# Computed lattice parameters c for crystals of space group P6_3/mmc that contain sulfur

The table below collects the lattice parameters c for 8 crystals of space group P6_3/mmc that contain sulfur, computed with rev-vdW-DF2 in Quantum ESPRESSO. Mean atomic mass is different: there is no calculation behind it, just the chemical formula.

\begin{tabular}{lrr}
\hline
crystal & c (Å) & mean atomic mass (u) \\
\hline
GaS & 15.5010 & 50.89 \\
WS2 & 12.3968 & 82.65 \\
HfS2 & 12.3956 & 80.87 \\
MoS2 & 12.3684 & 53.36 \\
ZrS2 & 12.2208 & 51.78 \\
NbS2 & 12.1947 & 52.34 \\
TiS2 & 11.8959 & 37.33 \\
RuS2 & 11.3006 & 55.06 \\
\hline
\end{tabular}

If we look down the lattice parameter c column, GaS has the largest lattice parameter c, 15.5010 Å, while RuS2 has the smallest lattice parameter c, 11.3006 Å. Knowing the mean atomic mass of one of these crystals wouldn't let us guess its lattice parameter c with any confidence. A pair worth pointing out is GaS and ZrS2, whose mean atomic mass is nearly equal at 50.89 u and 51.78 u while their lattice parameter c clearly isn't, at 15.5010 Å and 12.2208 Å. Here is a group trend. Moving one element down its column of the periodic table, the lattice parameter c grows each time: TiS2 11.8959 Å, ZrS2 12.2208 Å, HfS2 12.3956 Å.